Distance to the site's neighbours, substitution energy and change in volume per atom in point defects in crystals that contain silicon

Calculations with PET-OMat-S, performed in UPET, provide the distance to the site's neighbours, substitution energy and change in volume per atom of 9 point defects in crystals that contain silicon, which are shown in the table.

| crystal | crystal structure | defect | mean distance to neighbours (Å) | substitution energy (eV) | change in volume (%) |
|---|---|---|---|---|---|
| TiSi3C4 | P3m1 | N-doped, cell of 32 atoms | 1.97 | -2.02 | -0.786 |
| TiSi | Cmmm | Ni-doped, cell of 32 atoms | 2.70 | -0.45 | -1.300 |
| CoCuSi4 | R-3m | As-doped, +4.5% biaxial strain in the (0001) plane, cell of 24 atoms | 2.67 | 0.45 | 0.680 |
| SiGe | P2_1/m | S-doped, +2% biaxial strain in the (001) plane, cell of 32 atoms | 2.54 | 1.00 | 0.038 |
| Pd2Si | P-62m | Zn-doped, cell of 27 atoms | 2.57 | 1.28 | 0.046 |
| Y2Si2O7 | C2/m | Al-doped, cell of 33 atoms | 1.76 | 1.76 | 1.296 |
| TiSiC2 | Cm | As-doped, cell of 40 atoms | 2.32 | 1.81 | 3.087 |
| Si4SnC5 | P3m1 | Bi-doped, cell of 40 atoms | 2.19 | 2.37 | 0.727 |
| SiC | P6_3mc | Bi-doped, cell of 48 atoms | 2.16 | 5.50 | 2.592 |

The largest change in volume per atom in the table belongs to As-doped TiSiC2 (3.087 %), while Ni-doped TiSi has the smallest (-1.300 %). A larger change in volume per atom usually goes together with a higher substitution energy in this table. Not every pair follows this rule. With -0.786 % against -1.300 %, N-doped TiSi3C4 has a larger change in volume per atom than Ni-doped TiSi, but its substitution energy is lower: -2.02 eV compared with -0.45 eV. The 4 crystals that contain carbon have a mean change in volume per atom of 1.405 %, compared with 0.152 % for the others. Defect energies here refer to neutral defects and to atoms exchanged with the pure elements.